Computed density of states near the Fermi level and mean nearest-neighbour distance of films that contain titanium

This table lists density of states near the Fermi level and mean nearest-neighbour distance for 15 films that contain titanium. All values were calculated with PBEsol in VASP.

| crystal | crystal structure | film | DOS within 0.2 eV of the Fermi level (states/eV per atom) | mean nearest-neighbour distance (Å) |
|---|---|---|---|---|
| TiCd(100) | P4/nmm | 7.2 Å | 1.329 | 2.751 |
| ZrTi2(10-10) | P6/mmm | 8.1 Å | 1.728 | 2.707 |
| Ti2Zn(001) | I4/mmm | 10.7 Å | 1.355 | 2.701 |
| Ti3Nb(100) | I4/mmm | 7.8 Å | 1.861 | 2.683 |
| TiMo(010) | Cmmm | 9.3 Å | 1.158 | 2.646 |
| Ti2Cu(001) | I4/mmm | 5.3 Å | 2.597 | 2.621 |
| TiW(100) | Cmmm | 6.3 Å | 1.746 | 2.617 |
| TiAlPd2(110) | – | 9 Å, Ti at the surface | 0.745 | 2.596 |
| Hf3Ti2Si10(001) | – | 9 Å, Ti at the surface | 0.384 | 2.494 |
| HfTiSi2(100) | – | 7 Å, Ti at the surface | 0.598 | 2.479 |
| TiSi(001) | Pnma | 9.9 Å | 0.844 | 2.449 |
| TiCoSi(100) | Pnma | 6.1 Å | 0.895 | 2.284 |
| Ti2WMoC4(010) | C2/m | 4.6 Å | 0.450 | 2.079 |
| Ti2O(11-20) | CdI2 type | 5.9 Å | 1.008 | 2.000 |
| Ti3Cr2N5(11-20) | – | 7 Å, Cr at the surface | 0.483 | 1.983 |

The density of states near the Fermi level ranges from 0.384 states/eV per atom for Hf3Ti2Si10(001) to 2.597 states/eV per atom for Ti2Cu(001). Where the mean nearest-neighbour distance is larger, the density of states near the Fermi level is usually higher too. TiCd(100) and Ti2Cu(001) are one exception to this. The mean nearest-neighbour distance of TiCd(100) is larger (2.751 Å against 2.621 Å). Its density of states near the Fermi level is lower (1.329 states/eV per atom against 2.597 states/eV per atom). The mean density of states near the Fermi level is 0.680 states/eV per atom for the 4 crystals that contain silicon. For the remaining crystals it is 1.315 states/eV per atom. TiW(100) and TiAlPd2(110) have nearly the same mean nearest-neighbour distance, 2.617 Å and 2.596 Å. Their densities of states near the Fermi level differ clearly, at 1.746 states/eV per atom and 0.745 states/eV per atom.